# The band gap, formation energy and volume per atom of crystals that contain scandium

Using VASP 6.6.1 with PBE, the band gap, formation energy and volume per atom were calculated for 11 crystals that contain scandium, and the table below gives the values.

| crystal | structure | band gap (eV) | formation energy (eV/atom) | volume per atom (Å³) |
|---|---|---|---|---|
| Sc2GaN3 | I4/mmm | 0.463 | -1.23 | 11.1 |
| Y2ScAlO6 | R-3 | 4.374 | -3.39 | 11.6 |
| Sc4CN3 | Pm-3m | 0.000 | -1.47 | 11.8 |
| Sc5In2N7 | C2/m | 0.675 | -1.25 | 12.0 |
| Y2Sc9GaN12 | C2/m | 0.208 | -1.67 | 12.0 |
| Sr2ScNbO6 | I4/m | 3.008 | -3.15 | 13.4 |
| ScTaInC | P-6m2 | 0.000 | -0.49 | 16.9 |
| Li4Sc2TaNbS8 | C2/m | 0.000 | -1.42 | 16.9 |
| ScZr3Al12 | P4mm | 0.000 | -0.48 | 17.5 |
| LaSc3Si4Ge4 | C222 | 0.000 | -0.40 | 19.8 |
| NaScBi2P2 | Pm | 0.000 | -0.36 | 25.7 |

A tendency can be seen for the volume per atom to be larger in crystals whose formation energy is higher. Sc2GaN3 and Sr2ScNbO6 run against this tendency: the formation energy of Sc2GaN3 is higher (-1.23 eV/atom against -3.15 eV/atom), yet its volume per atom is smaller (11.1 Å³ against 13.4 Å³).